The table lists the calculated ionisation energy, electron affinity and minimum direct gap of 7 films that contain tellurium. All values were obtained with WC in SIESTA 5.4.2. The crystal structures were relaxed beforehand with PBE.

```
crystal            crystal structure   film  ionisation energy (eV)  electron affinity (eV)  minimum direct gap (eV)
HfReTe2S2(110)                  Imm2  5.3 Å                     5.0                    4.58                    0.513
ZnCdTe2(11-20)                  P3m1  9.0 Å                     5.5                    3.63                    1.850
Cd3Hg2Te4Se(100)               I-4m2  4.6 Å                     5.3                    3.56                    1.720
HgTe(10-10)                   P3_221  5.5 Å                     4.0                    3.56                    0.652
MgCd2Te2Se(11-20)               P3m1  4.5 Å                     5.8                    3.27                    2.490
MgZnCdTe3(11-20)                P3m1  4.5 Å                     5.7                    3.13                    2.561
K2SiPbTe4(010)                  C2/m  6.3 Å                     3.2                    3.07                    0.158
```

The ionisation energies and minimum direct gaps in the table are broadly correlated: crystals with a higher ionisation energy mostly show a larger minimum direct gap. This trend is not followed by HfReTe2S2(110) and HgTe(10-10). For HfReTe2S2(110), the ionisation energy is 5.0 eV and the minimum direct gap is 0.513 eV, while for HgTe(10-10) they are 4.0 eV and 0.652 eV. Thus the ionisation energy of HfReTe2S2(110) is higher, but its minimum direct gap is smaller. When the crystals are divided according to whether they contain cadmium, the mean minimum direct gap is 2.155 eV for the 4 that do and 0.441 eV for those that do not.